### Zirconium-doped crystals, with calculated distance to the site's neighbours and change in volume per atom

Each row of the table is one of 9 zirconium-doped crystals, and the columns give its distance to the site's neighbours and change in volume per atom. The numbers were calculated in the unnamed code with r2SCAN.

```json
[
  {"crystal": "KNbO3", "crystal structure": "Amm2", "defect": "Zr-doped, cell of 40 atoms", "mean distance to neighbours (Å)": 2.098, "change in volume (%)": 1.20},
  {"crystal": "LaY3O6", "crystal structure": "P3m1", "defect": "Zr-doped, cell of 40 atoms", "mean distance to neighbours (Å)": 2.123, "change in volume (%)": -0.87},
  {"crystal": "HfTiN2", "crystal structure": "Pmmn", "defect": "Zr-doped, cell of 32 atoms", "mean distance to neighbours (Å)": 2.230, "change in volume (%)": 1.63},
  {"crystal": "PbTiO3", "crystal structure": "P4mm", "defect": "Zr-doped, cell of 40 atoms", "mean distance to neighbours (Å)": 2.271, "change in volume (%)": -0.67},
  {"crystal": "Hf8CN4", "crystal structure": "R-3m", "defect": "Zr-doped, cell of 52 atoms", "mean distance to neighbours (Å)": 2.283, "change in volume (%)": 0.15},
  {"crystal": "TaAs", "crystal structure": "I4_1md", "defect": "Zr-doped, cell of 36 atoms", "mean distance to neighbours (Å)": 2.663, "change in volume (%)": 0.78},
  {"crystal": "HgTe", "crystal structure": "zinc blende", "defect": "Zr-doped, cell of 32 atoms", "mean distance to neighbours (Å)": 2.825, "change in volume (%)": 0.75},
  {"crystal": "Ag", "crystal structure": "fcc", "defect": "Zr-doped, cell of 27 atoms", "mean distance to neighbours (Å)": 2.926, "change in volume (%)": 1.23},
  {"crystal": "Ti", "crystal structure": "P6/mmm", "defect": "Zr-doped, cell of 36 atoms", "mean distance to neighbours (Å)": 3.014, "change in volume (%)": 1.17}
]
```

Of the crystals listed, Zr-doped HfTiN2 has the largest change in volume per atom (1.63 %) and Zr-doped LaY3O6 the smallest (-0.87 %). Knowing the change in volume per atom of a crystal in this table tells you little about its distance to the site's neighbours.